Below are volume per atom and density for 7 crystals that contain gallium. They come from calculations with PBE, carried out in the unnamed code. The mean atomic mass column comes from the formulas, not from the calculations.

```json
[
  {"crystal": "GaIn2As3 (P6_3mc)", "volume per atom (Å³)": 27.7, "mean atomic mass (u)": 87.35, "density (g/cm³)": 5.245},
  {"crystal": "Mg3Ga2GeSn2P8 (P1)", "volume per atom (Å³)": 23.8, "mean atomic mass (u)": 48.14, "density (g/cm³)": 3.355},
  {"crystal": "Ga3InP4 (P-43m)", "volume per atom (Å³)": 22.2, "mean atomic mass (u)": 55.99, "density (g/cm³)": 4.188},
  {"crystal": "GaAs2 (fluorite)", "volume per atom (Å³)": 21.5, "mean atomic mass (u)": 73.19, "density (g/cm³)": 5.658},
  {"crystal": "Ga2F (P6_3mc)", "volume per atom (Å³)": 16.8, "mean atomic mass (u)": 52.81, "density (g/cm³)": 5.207},
  {"crystal": "GaMo (Fd-3m)", "volume per atom (Å³)": 15.4, "mean atomic mass (u)": 82.84, "density (g/cm³)": 8.949},
  {"crystal": "Al3Ga4N7 (P1)", "volume per atom (Å³)": 12.5, "mean atomic mass (u)": 32.71, "density (g/cm³)": 4.348}
]
```

The highest density in the table belongs to GaMo (8.949 g/cm³), the lowest to Mg3Ga2GeSn2P8 (3.355 g/cm³). On the whole, the density rises with the mean atomic mass: where the mean atomic mass is higher, the density is mostly higher too. The tendency does not hold for GaIn2As3 and GaAs2. Although GaIn2As3 has the higher mean atomic mass, 87.35 u compared with 73.19 u, its density of 5.245 g/cm³ is lower than the 5.658 g/cm³ of GaAs2. Although GaIn2As3 has heavier atoms than GaAs2, its density is lower. This comes entirely from the volume per atom, which is 27.7 Å³ for GaIn2As3 and 21.5 Å³ for GaAs2. Density is mean atomic mass divided by that volume, so the extra room more than offsets the extra mass.